### Crystals that contain gallium and their calculated lattice thermal conductivity at 300 K, elastic constant C12 and formation energy

Calculations with PBEsol in the unnamed plane-wave code yielded the lattice thermal conductivity at 300 K, elastic constant C12 and formation energy of 7 crystals that contain gallium, which are listed below. Only the mean atomic mass is taken directly from the formula rather than from the calculations.

<table>
<tr><th>crystal</th><th>structure</th><th>lattice thermal conductivity at 300 K (W/(m K))</th><th>mean atomic mass (u)</th><th>C12 (GPa)</th><th>formation energy (eV/atom)</th></tr>
<tr><td>Ga2SbAs</td><td>P3m1</td><td>15.4</td><td>84</td><td>35</td><td>-0.18</td></tr>
<tr><td>Ga7InSb8</td><td>F-43m</td><td>16.8</td><td>99</td><td>36</td><td>-0.09</td></tr>
<tr><td>GaB2SbAs2</td><td>P3m1</td><td>46.1</td><td>60</td><td>45</td><td>0.13</td></tr>
<tr><td>GaIn6Sb7</td><td>R3m</td><td>8.7</td><td>115</td><td>30</td><td>-0.07</td></tr>
<tr><td>Ga3In2P5</td><td>R3m</td><td>27.7</td><td>59</td><td>46</td><td>-0.30</td></tr>
<tr><td>GaCuHg2S4</td><td>I-4</td><td>1.7</td><td>83</td><td>64</td><td>-0.41</td></tr>
<tr><td>AlGaBiAs</td><td>P3m1</td><td>4.7</td><td>95</td><td>38</td><td>-0.08</td></tr>
</table>

As a rule, though not without exceptions, crystals whose mean atomic mass is higher have a lower elastic constant C12. Not all crystals follow this pattern. The mean atomic mass is higher for Ga7InSb8 (99 u) than for Ga2SbAs (84 u), whereas the elastic constant C12 of Ga7InSb8 (36 GPa) is higher than that of Ga2SbAs (35 GPa).